Computed lattice parameter c and transverse speed of sound across crystals of space group Cc that contain tellurium

The lattice parameter c and transverse speed of sound of 8 crystals of space group Cc that contain tellurium were computed in UPET at the PET-MAD-S 1.6 level and are listed here.

\begin{tabular}{lrr}
\hline
crystal & c (Å) & transverse speed of sound (km/s) \\
\hline
ZnHg2Te3 & 7.830 & 1.5 \\
Ga2TeSeS & 7.206 & 2.1 \\
Cu2HgSiTe3Se & 8.574 & 1.6 \\
GaInTeS2 & 7.217 & 1.9 \\
AlGa2Cd3Bi3Te3 & 7.872 & 1.7 \\
BiSbTe3 & 7.960 & 1.0 \\
MgCd2TeS2 & 7.354 & 1.9 \\
GaCuTeS & 6.853 & 2.3 \\
\hline
\end{tabular}

At 8.574 Å, the lattice parameter c of Cu2HgSiTe3Se is the largest in the set, and at 6.853 Å, that of GaCuTeS is the smallest. In most pairs, the crystal with the larger lattice parameter c has the lower transverse speed of sound. Compare Cu2HgSiTe3Se with ZnHg2Te3: the lattice parameter c is 8.574 Å against 7.830 Å, while the transverse speed of sound is 1.6 km/s against 1.5 km/s, so Cu2HgSiTe3Se has the higher transverse speed of sound despite the larger lattice parameter c.